### Volume per atom and minimum optical phonon frequency of crystals that contain oxygen

CP2K calculations at the LDA level were carried out for 10 crystals that contain oxygen, and the resulting volume per atom and minimum optical phonon frequency are tabulated below.

| crystal | structure | volume per atom (Å³) | min. optical phonon at Γ (cm⁻¹) |
|---|---|---|---|
| TiO2 | P6_222 | 19.090 | -30.7 |
| Ag2O | Pn-3m | 16.992 | 32.1 |
| GeSnO2 | P4/nmm | 14.904 | 43.9 |
| KTl2AsO4 | I-42m | 18.295 | 50.8 |
| CdO | wurtzite | 15.818 | 52.1 |
| La2SO2 | P-3m1 | 19.017 | 110.3 |
| GeO | P4/nmm | 13.104 | 118.6 |
| GaInO3 | R3c | 10.858 | 139.1 |
| CO2 | P4_12_12 | 7.313 | 174.2 |
| Al2O3 | R-3c | 8.305 | 308.2 |

The largest volume per atom in the table is found for TiO2 (19.090 Å³), the smallest for CO2 (7.313 Å³). The volume per atom is mostly smaller where the minimum optical phonon frequency is higher. This tendency is not followed by La2SO2 and GeSnO2. Although La2SO2 has the higher minimum optical phonon frequency (110.3 cm⁻¹ against 43.9 cm⁻¹), its volume per atom is larger (19.017 Å³ against 14.904 Å³). Measured volumes are usually slightly larger than those from LDA, and the calculated densities are thus slightly too high. The phonon frequencies are tabulated with imaginary values given a negative sign. Any such value is to be read as a sign that the structure cannot remain stable in this form.